The surface energy and mean nearest-neighbour distance of films with (110) faces

For 11 films with (110) faces, the surface energy and mean nearest-neighbour distance were calculated with PBEsol using Quantum ESPRESSO, and the results are collected in the following table.

| crystal | crystal structure | film | surface energy (J/m²) | mean nearest-neighbour distance (Å) |
|---|---|---|---|---|
| TiAg(110) | P4/nmm | 6.1 Å | 1.8 | 2.768 |
| CaCl2(110) | fluorite | 9.4 Å | 0.3 | 2.729 |
| KF(110) | rock salt | 16.9 Å | 0.4 | 2.598 |
| TiCu2AgW(110) | I4mm | 7.7 Å | 2.0 | 2.578 |
| RuGe(110) | CsCl type | 8.5 Å | 1.6 | 2.542 |
| HgS(110) | zinc blende | 6.2 Å | 0.3 | 2.487 |
| W3Mo2(110) | C2/m | 4.2 Å | 3.5 | 2.469 |
| CoNi2Pd2(110) | I4mm | 7.4 Å | 2.2 | 2.445 |
| ZrHfN2(110) | P4/mmm | 6.8 Å | 1.6 | 2.200 |
| Sc3InN4(110) | P4/mmm | 4.5 Å | 1.2 | 2.141 |
| CdCN2(110) | I-42d | 10.3 Å | 0.3 | 1.452 |

At one end of the range lies TiAg(110), with a mean nearest-neighbour distance of 2.768 Å. At the other lies CdCN2(110), with 1.452 Å. Comparing mean nearest-neighbour distance with surface energy across the table reveals no clear pattern. Close in mean nearest-neighbour distance (2.469 Å and 2.445 Å), the crystals W3Mo2(110) and CoNi2Pd2(110) are far apart in surface energy, at 3.5 J/m² and 2.2 J/m².